The electron affinity, ionisation energy and minimum direct gap of 11 single layers are listed below. They were computed with SIESTA, using WC.

| crystal | electron affinity (eV) | ionisation energy (eV) | minimum direct gap (eV) |
|---|---|---|---|
| InTe | 3.73 | 5.390 | 1.70 |
| BiSbI6 | 3.74 | 6.073 | 2.47 |
| InSe | 4.30 | 5.975 | 1.74 |
| PbBi2Te4 | 4.42 | 5.495 | 1.31 |
| CdBi2Te4 | 4.44 | 5.290 | 1.12 |
| ZnHgBr4 | 4.45 | 6.848 | 2.44 |
| GeBiSbSe4 | 4.83 | 5.557 | 1.01 |
| Sb2Se3 | 4.92 | 5.525 | 0.95 |
| Bi2Se3 | 5.10 | 6.036 | 1.32 |
| ZrSe2 | 5.26 | 5.705 | 1.11 |
| In2Se3 | 5.75 | 6.228 | 0.71 |

At the top of the range in electron affinity stands In2Se3, with 5.75 eV. At the bottom stands InTe, with 3.73 eV. As a tendency, the minimum direct gap is smaller in crystals whose electron affinity is larger. This does not hold for every pair. The tendency fails for ZnHgBr4 and InTe. Of the two, ZnHgBr4 has the larger electron affinity, with 4.45 eV against 3.73 eV. But the minimum direct gap of ZnHgBr4 is larger: 2.44 eV against 1.70 eV. Among the crystals, 6 contain selenium. Their mean electron affinity is 5.03 eV, against 4.16 eV for the rest. The electron affinity is almost equal for PbBi2Te4 (4.42 eV) and ZnHgBr4 (4.45 eV). The minimum direct gap, however, is 1.31 eV for PbBi2Te4 and 2.44 eV for ZnHgBr4.